### Table of mean nearest-neighbour distance and minimum direct gap for crystals that contain selenium

Each row is one of 11 crystals that contain selenium. The columns hold mean nearest-neighbour distance and minimum direct gap. The values come from AM05 calculations run in VASP.

```
crystal              mean nearest-neighbour distance (Å)  minimum direct gap (eV)
K2Se (antifluorite)                                 3.33                    2.354
Pb3TeSeS (P3m1)                                     3.05                    0.454
SnPb2SeS2 (Cm)                                      2.88                    0.208
Y2Se3 (P-3m1)                                       2.83                    1.537
CdSe (wurtzite)                                     2.65                    0.612
BaSe3 (P-42_1m)                                     2.63                    1.049
Cd4Se3S (Cm)                                        2.59                    0.690
HfSn3Se2S6 (Cm)                                     2.57                    0.463
ZnCdSe2 (R3m)                                       2.51                    0.683
TiSn3Se2S6 (Cm)                                     2.50                    0.292
InAgGeSe4 (I-4)                                     2.46                    0.857
```

In this table, mean nearest-neighbour distance and minimum direct gap show no clear relation. The minimum direct gap ranges from 0.208 eV for SnPb2SeS2 to 2.354 eV for K2Se. The mean minimum direct gap is 0.421 eV for the 5 crystals that contain sulfur. For the remaining crystals it is 1.182 eV.